For 16 crystals of space group P4/mmm, the elastic constant C11, Poisson's ratio, minimum optical phonon frequency and shear modulus were computed at the PET-OMAD-S level in UPET 0.3.1 and are listed here.

```
crystal    C11 (GPa)  Poisson's ratio  min. optical phonon at Γ (cm⁻¹)  shear modulus (GPa)
Re3MoO12       621.4           0.2723                               38               128.55
TaNbCN         509.6           0.2867                             -122               154.53
ZrMoCN         504.6           0.2706                               61               137.58
TaNbC2         471.3           0.2893                              132               142.41
AgRu3          430.9           0.2876                              110               117.18
AlCuIr2        396.2           0.3113                               75               100.06
TaRh           379.7           0.3452                              140                81.04
ZrSiN2         359.8           0.3138                             -352                79.47
MgZr2BrN3      329.8           0.2736                               53                74.77
NiCu           314.6           0.3414                              193                67.35
GaPt6Bi        238.2           0.3948                               49                44.48
Ta2Al5Pt       227.8           0.2904                               40                70.56
CuAg           196.8           0.3554                              153                41.90
YTi2S4I        160.6           0.3014                               38                27.64
Hg2Pt          155.4           0.3677                               49                29.04
Cs2YAgI6        42.5           0.3079                               14                 6.56
```

Across the table, the Poisson's ratio gave no clear indication of the minimum optical phonon frequency. The 4 crystals that contain nitrogen had a mean minimum optical phonon frequency of -90 cm⁻¹, the others one of 86 cm⁻¹.

A negative entry in the phonon table marked an imaginary frequency, and such an entry showed that the structure was not stable in this form.